For 15 crystals of three elements, the longitudinal speed of sound, density and Young's modulus were computed with PET-OMAD-S using UPET, and the results are given in the table. No calculation is involved in the mean atomic mass, which is obtained from the formula of each crystal.

| crystal | longitudinal speed of sound (km/s) | density (g/cm³) | Young's modulus (GPa) | mean atomic mass (u) |
|---|---|---|---|---|
| K4CdAs2 (R-3m) | 3.0 | 2.65 | 18.56 | 60 |
| Cu2TeS (P3m1) | 3.9 | 5.90 | 29.97 | 72 |
| GeSeS (Pc) | 2.9 | 4.05 | 30.63 | 61 |
| Mg4CdS5 (R3m) | 5.4 | 2.67 | 45.90 | 37 |
| Pb2SeS (C2/m) | 3.2 | 8.06 | 61.20 | 131 |
| CdSnAs2 (I-42d) | 3.9 | 5.65 | 64.01 | 95 |
| SrNiF6 (R-3m) | 4.5 | 4.48 | 65.25 | 33 |
| ZnCd3P8 (C222) | 4.6 | 4.33 | 71.32 | 54 |
| MgPb3S4 (Pm-3m) | 3.9 | 6.67 | 77.63 | 97 |
| KRh2P2 (I4/mmm) | 4.5 | 5.25 | 90.36 | 61 |
| MgZn3O4 (Cm) | 6.2 | 4.99 | 109.43 | 36 |
| Al4GaP5 (R3m) | 7.2 | 2.71 | 110.21 | 33 |
| PtW2Si3 (Cm) | 5.0 | 12.78 | 196.67 | 108 |
| Zr3WSi2 (Fmm2) | 5.6 | 8.16 | 215.80 | 86 |
| Nb6BC3 (Amm2) | 7.2 | 8.45 | 356.82 | 60 |

Crystals with a higher longitudinal speed of sound generally have a higher Young's modulus as well. The tendency does not hold for Mg4CdS5 and MgPb3S4: Mg4CdS5 has the higher longitudinal speed of sound of the two, 5.4 km/s against 3.9 km/s, but its Young's modulus, 45.90 GPa, is lower than that of MgPb3S4, 77.63 GPa. Averaged over the 5 crystals that contain sulfur, the longitudinal speed of sound is 3.9 km/s. The remaining crystals give a mean of 5.2 km/s.